Minimum direct gap, electron affinity and ionisation energy, calculated with revTPSS in VASP, for 7 single layers. Values are below. Crystal structures: relaxed with r2SCAN first. The values here were calculated on those.

| crystal | minimum direct gap (eV) | electron affinity (eV) | ionisation energy (eV) |
|---|---|---|---|
| YCl3 | 5.284 | 3.2 | 8.471 |
| Zn3CdBr8 | 3.755 | 3.4 | 7.163 |
| CdMoSeO6 | 3.621 | 5.0 | 8.494 |
| FeCl3 | 0.960 | 6.4 | 7.401 |
| CrCl3 | 2.297 | 4.8 | 7.117 |
| Sc4Te3Se3 | 0.609 | 4.9 | 5.501 |
| Hf2SeS3 | 1.096 | 5.1 | 6.136 |

FeCl3 has the largest electron affinity in the table, 6.4 eV. YCl3 has the smallest, 3.2 eV. Crystals with a larger minimum direct gap mostly have a smaller electron affinity. Not without exceptions. Hf2SeS3 and Sc4Te3Se3 go against this. Minimum direct gap: 1.096 eV for Hf2SeS3, 0.609 eV for Sc4Te3Se3. Electron affinity: 5.1 eV for Hf2SeS3, 4.9 eV for Sc4Te3Se3. So Hf2SeS3 has the larger minimum direct gap but the larger electron affinity.